For 13 point defects in crystals that contain oxygen we calculated the outward shift of the neighbours and maximum shift of a host atom with r2SCAN, using VASP, and collected the results in the table below.

| crystal | crystal structure | defect | mean outward shift of neighbours (Å) | max. shift of a host atom (Å) |
|---|---|---|---|---|
| Na2SiO3 | Cmc2_1 | Si vacancy, cell of 35 atoms | −0.21 | 1.49 |
| Zr3HfO8 | Pmm2 | O vacancy (site 3 of 6), cell of 23 atoms | −0.07 | 0.09 |
| YTaO4 | I-4m2 | O vacancy (next to 1 Ta and 2 Y), cell of 29 atoms | −0.04 | 0.10 |
| HfTiCO | R3m | Ti-on-Hf antisite, cell of 28 atoms | −0.02 | 0.03 |
| Ag5HgSbO6 | P-31c | Ag vacancy (3-fold site), cell of 25 atoms | 0.00 | 0.32 |
| ZrHf3O8 | I-42m | Zr-on-Hf antisite (8-fold site), cell of 24 atoms | 0.01 | 0.02 |
| Na6BrClO2 | Fm-3m | Br-on-Cl antisite, cell of 40 atoms | 0.02 | 0.02 |
| PdO | P4_2/mmc | Pd vacancy, cell of 31 atoms | 0.03 | 0.07 |
| Na3InO2 | Pmmm | O vacancy (next to 2 In and 4 Na), cell of 23 atoms | 0.10 | 0.11 |
| WO3 | ReO3 type | O vacancy, cell of 31 atoms | 0.10 | 0.10 |
| NaPd3O4 | Pm-3n | Na-on-Pd antisite, cell of 32 atoms | 0.11 | 0.11 |
| ZnCdO2 | P3m1 | Cd vacancy (site 1 of 3), cell of 35 atoms | 0.12 | 0.23 |
| BaTiB2O6 | R-3 | B vacancy, cell of 29 atoms | 0.24 | 0.28 |

The outward shift of the neighbours ranges from −0.21 Å for the Si vacancy in Na2SiO3 to 0.24 Å for the B vacancy in BaTiB2O6. Knowing the maximum shift of a host atom of a crystal in this table tells you little about its outward shift of the neighbours.